Below are the density of states near the Fermi level and net spin moment per atom of 14 crystals that contain molybdenum. They were calculated with VASP 6.6.1, using LDA. The crystal structures had been relaxed with PBEsol before these calculations.

| crystal | DOS within 0.2 eV of the Fermi level (states/eV per atom) | net moment per atom (μB) |
|---|---|---|
| MnMoB8 (P2/m) | 0.2 | 0.05 |
| Cd2MoSiO6 (Fm-3m) | 0.4 | 0.10 |
| BaMoS3 (P6_3/mmc) | 0.5 | 0.24 |
| Fe2MoB4 (Immm) | 0.6 | 0.18 |
| Sr2CdMoS6 (I4/m) | 0.7 | 0.00 |
| ZrIrMo2Si4 (Pm) | 0.8 | 0.05 |
| ZrMn2Ru4Mo (R-3m) | 0.8 | 0.98 |
| Sr2NiMoSe6 (Fm-3m) | 0.9 | 0.08 |
| Co6WMo (P-6m2) | 1.0 | 0.10 |
| Co2NiMo2 (I4/mmm) | 1.2 | 0.47 |
| CoAgMo6 (Pm-3) | 1.2 | 0.01 |
| CoMo3 (Pm-3n) | 1.3 | 0.19 |
| AlCo4Mo (F-43m) | 1.4 | 0.00 |
| TiCo4Mo (F-43m) | 1.8 | 0.00 |

No clear relation between net spin moment per atom and density of states near the Fermi level was seen in this table.